I calculated the ionisation energy, electron affinity and minimum direct gap for 12 films with (110) faces that contain antimony with r2SCAN, using GPAW 26.7.0, and list the results below.

\begin{tabular}{lrrrrr}
\hline
crystal & crystal structure & film & ionisation energy (eV) & electron affinity (eV) & minimum direct gap (eV) \\
\hline
BSb(110) & zinc blende & 7.4 Å & 4.9 & 4.557 & 1.2 \\
GaSb(110) & zinc blende & 13.0 Å & 4.7 & 4.038 & 1.0 \\
ZnSnSb2(110) & I-42d & 4.4 Å & 5.0 & 4.312 & 1.0 \\
AlSb(110) & zinc blende & 8.7 Å & 5.1 & 4.083 & 1.6 \\
TiCoSb(110) & half-Heusler & 6.2 Å & 4.3 & 4.185 & 0.2 \\
InSb(110) & zinc blende & 11.7 Å & 4.8 & 3.904 & 0.9 \\
NaSbO2(110) & C2/c & 9.2 Å & 4.2 & 1.975 & 2.2 \\
ScNiSb(110) & half-Heusler & 4.3 Å & 3.9 & 3.416 & 0.5 \\
ZrCoSb(110) & half-Heusler & 4.3 Å & 3.9 & 3.627 & 0.4 \\
Al2SbAs(110) & – & 9 Å, As at the surface & 5.2 & 4.059 & 1.3 \\
Na3Sb(110) & Fm-3m & 5.3 Å & 3.0 & 2.460 & 0.6 \\
Al2SbP(110) & – & 9 Å, P at the surface & 5.3 & 4.208 & 1.1 \\
\hline
\end{tabular}

I see a general tendency for ionisation energy and electron affinity to increase together. Al2SbAs(110) goes against this. Its ionisation energy is higher than that of BSb(110) (5.2 eV against 4.9 eV), yet its electron affinity is smaller (4.059 eV against 4.557 eV). Of all entries, BSb(110) shows the largest electron affinity (4.557 eV) and NaSbO2(110) the smallest (1.975 eV).